This report covers 7 films with (0001) faces. Their surface energy and mean nearest-neighbour distance were obtained from PET-MAD-S 1.6 calculations carried out with UPET 0.3.1.

| crystal | crystal structure | film | surface energy (J/m²) | mean nearest-neighbour distance (Å) |
|---|---|---|---|---|
| Lu(0001) | hcp | 13.4 Å | 1.24 | 3.3556 |
| Ru(0001) | hcp | 6.4 Å | 2.83 | 2.5938 |
| Pd(0001) | P6_3/mmc | 6.8 Å | 1.54 | 2.7578 |
| Ag(0001) | hcp | 4.7 Å | 0.90 | 2.9025 |
| ZnPd3(0001) | P6_3/mmc | 4.5 Å | 1.42 | 2.6305 |
| Mn3Ir(0001) | P6_3/mmc | 4.0 Å | 2.77 | 2.3298 |
| Y2O3(0001) | R-3c | 10.1 Å | 1.65 | 2.1713 |

Sorted from the largest mean nearest-neighbour distance to the smallest mean nearest-neighbour distance, the list starts with Lu(0001) at 3.3556 Å and ends with Y2O3(0001) at 2.1713 Å. Most crystals with a larger mean nearest-neighbour distance show a lower surface energy, but this holds as a tendency rather than a rule. An example that breaks the trend is Ru(0001), which has a larger mean nearest-neighbour distance than Y2O3(0001) (2.5938 Å and 2.1713 Å) but a surface energy that is higher (2.83 J/m² and 1.65 J/m²). The mean nearest-neighbour distance of Ru(0001) (2.5938 Å) is very close to that of ZnPd3(0001) (2.6305 Å), while the surface energy is clearly different: 2.83 J/m² for Ru(0001) and 1.42 J/m² for ZnPd3(0001).